Crystals of space group C2/m that contain silicon: calculated band gaps

This table reports calculated band gaps for 11 crystals of space group C2/m that contain silicon. The calculations used PBEsol in Quantum ESPRESSO 7.5. The calculations used structures previously relaxed with PBE. Unlike the other quantities, the mean atomic mass is obtained from the formula rather than from the calculations.

| crystal | mean atomic mass (u) | band gap (eV) |
|---|---|---|
| Hf3SiO8 | 57.6 | 2.7 |
| Mg4HfSiO8 | 30.8 | 3.2 |
| W3MoSi6Ge2 | 80.1 | 0.0 |
| Co2NiRuSi8 | 41.9 | 0.0 |
| Si3SnO8 | 27.6 | 3.0 |
| Si3PbC | 60.7 | 0.0 |
| ZrSiSn2O8 | 40.4 | 2.1 |
| SiGe | 50.4 | 0.4 |
| VReSi4 | 58.2 | 0.0 |
| Zr2HfCo6Si6 | 58.9 | 0.0 |
| Mg4SiSnO8 | 26.6 | 2.9 |

Separating the 5 crystals that contain oxygen from the others gives mean band gap values of 2.8 eV and 0.1 eV, respectively. Across the table, band gap and mean atomic mass tend to run in opposite directions: crystals with a larger band gap mostly have a lower mean atomic mass. Hf3SiO8 and Co2NiRuSi8 run counter to this trend. The band gap is 2.7 eV for Hf3SiO8 and 0.0 eV for Co2NiRuSi8, whereas the mean atomic mass is 57.6 u and 41.9 u, so that the mean atomic mass of Hf3SiO8 is higher despite its larger band gap.